# Net spin moment per atom and density of states near the Fermi level of crystals of three elements

The table lists the net spin moment per atom and density of states near the Fermi level of 10 crystals of three elements, all calculated with PBEsol in Quantum ESPRESSO.

| crystal | structure | net moment per atom (μB) | DOS within 0.2 eV of the Fermi level (states/eV per atom) |
|---|---|---|---|
| BaCr2As2 | I4/mmm | 0.865 | 0.78 |
| FeNi3Pt2 | P4/mmm | 0.898 | 1.26 |
| AlNi6Pt | P4/mmm | 0.273 | 1.40 |
| CoNiSn | P3m1 | 0.211 | 0.88 |
| VMnNi6 | Pmm2 | 0.452 | 0.85 |
| In4Co3Au | P3m1 | 0.517 | 0.85 |
| Mn2Fe2N | Cmmm | 1.589 | 1.18 |
| TiTaO4 | R-3m | 0.164 | 0.68 |
| NiPtRh6 | P-6m2 | 0.350 | 1.66 |
| YFeO3 | cubic perovskite | 0.497 | 0.49 |

- Of all entries, NiPtRh6 has the highest density of states near the Fermi level, 1.66 states/eV per atom, and YFeO3 the lowest, 0.49 states/eV per atom.
- Across the table, the net spin moment per atom and the density of states near the Fermi level vary without a clear connection.
- Crystals that contain platinum (3 in the table) reach a mean density of states near the Fermi level of 1.44 states/eV per atom, compared with 0.82 states/eV per atom for the rest.